## Calculated mean nearest-neighbour distance, Debye temperature and formation energy of crystals that contain tellurium

For 7 crystals that contain tellurium, the mean nearest-neighbour distance, Debye temperature and formation energy were calculated with r2SCAN+rVV10. The calculations were performed with VASP, and the results are collected in the table.

\begin{tabular}{lrrrr}
\hline
crystal & structure & mean nearest-neighbour distance (Å) & elastic Debye temperature (K) & formation energy (eV/atom) \\
\hline
MgSnTe2 & P4/mmm & 3.07 & 248 & -0.597 \\
Ge3Te2Se & P3m1 & 2.76 & 238 & -0.081 \\
Sn3Te2Se & P-3m1 & 3.09 & 235 & -0.328 \\
Cd3Te2Se & P-3m1 & 2.94 & 221 & -0.456 \\
PtTeSe & P3m1 & 2.61 & 218 & -0.429 \\
PbTe & rock salt & 3.25 & 188 & -0.507 \\
HgTe & wurtzite & 2.83 & 130 & -0.149 \\
\hline
\end{tabular}

For the crystals in the table, the formation energy gives no clear indication of the Debye temperature. A mean Debye temperature of 228 K is obtained for the 4 crystals that contain selenium, compared with 189 K for the rest.